Density, lattice parameter c and volume per atom for a set of crystals of space group I-42d that contain antimony

We report the density, lattice parameter c and volume per atom of 7 crystals of space group I-42d that contain antimony, calculated at the LDA level with CP2K 2026.2. The mean atomic mass is not a calculated result but follows from the formula.

```
crystal,density (g/cm³),c (Å),mean atomic mass (u),volume per atom (Å³)
MgSiSb2,4.2,11.750,73.98,29.27
InAlSb2,5.2,12.529,96.33,30.85
Ga2SbP,5.2,11.374,73.05,23.36
In2SbAs,5.8,12.477,106.58,30.55
ZnGeSb2,5.8,11.996,95.38,27.32
ZnSnSb2,5.9,12.464,106.90,30.07
CdSnSb2,5.9,12.755,118.66,33.20
```

In general, volume per atom and lattice parameter c rise together in this set. Compared with ZnGeSb2, MgSiSb2 has a larger volume per atom (29.27 Å³ versus 27.32 Å³) and yet a smaller lattice parameter c (11.750 Å versus 11.996 Å).